**Calculated formation energy, density of states near the Fermi level and volume per atom of crystals that contain tantalum**

Calculated formation energy, density of states near the Fermi level and volume per atom are tabulated for 9 crystals that contain tantalum. Calculations were done with rVV10 in VASP 6.6.1.

| crystal | formation energy (eV/atom) | DOS within 0.2 eV of the Fermi level (states/eV per atom) | volume per atom (Å³) |
|---|---|---|---|
| TaNbTeSe3 (P3m1) | -0.64 | 1.0 | 24.4 |
| TaSnSe2S2 (P-3m1) | -0.59 | 0.4 | 23.3 |
| TiTaTe2Se2 (P-6m2) | -0.59 | 0.7 | 25.7 |
| TaMo2CN2 (P-6m2) | -0.59 | 0.3 | 10.8 |
| TaNbN (P3m1) | -0.79 | 0.4 | 14.1 |
| TaWMoP3 (Amm2) | -0.55 | 0.5 | 15.4 |
| TaNb2CN2 (P-6m2) | -0.88 | 0.4 | 11.4 |
| TaW2CN2 (P-6m2) | -0.52 | 0.3 | 10.9 |
| TaReMoP3 (Amm2) | -0.46 | 0.4 | 15.3 |

A tendency is seen: as the volume per atom rises, the density of states near the Fermi level mostly rises with it. The trend is not followed by TaSnSe2S2 and TaWMoP3. The volume per atom of TaSnSe2S2 is larger (23.3 Å³, against 15.4 Å³ for TaWMoP3), while the density of states near the Fermi level of TaSnSe2S2, at 0.4 states/eV per atom, is lower than the 0.5 states/eV per atom of TaWMoP3. The 3 crystals that contain selenium have a mean volume per atom of 24.5 Å³, the others a mean of 13.0 Å³.